### Calculated Poisson's ratio, formation energy and transverse speed of sound of crystals that contain bromine

What follows is a table of 7 crystals that contain bromine together with their Poisson's ratio, formation energy and transverse speed of sound. The values are not measured but calculated, using PBEsol as implemented in VASP.

| crystal | structure | Poisson's ratio | formation energy (eV/atom) | transverse speed of sound (km/s) |
|---|---|---|---|---|
| LiBr | zinc blende | 0.3674 | -1.657 | 1.4 |
| Na4BrF3 | Pm-3m | 0.2471 | -2.255 | 2.7 |
| MnInBr3 | R3m | 0.3083 | -0.742 | 1.6 |
| SrCaBrN | P2/m | 0.2450 | -1.473 | 2.8 |
| CsSnI2Br | Imma | 0.2986 | -1.195 | 1.4 |
| Cu4Br3Cl | P-43m | 0.4032 | -0.355 | 1.5 |
| Li4BrN | R-3m | 0.2154 | -0.853 | 3.4 |

The transverse speed of sound and the Poisson's ratio tend to run in opposite directions: where the transverse speed of sound is higher, the Poisson's ratio is mostly lower. A departure from this tendency is seen for Cu4Br3Cl and CsSnI2Br. Of the two, Cu4Br3Cl has the higher transverse speed of sound, 1.5 km/s compared with 1.4 km/s, whereas its Poisson's ratio, 0.4032, is higher than the 0.2986 of CsSnI2Br.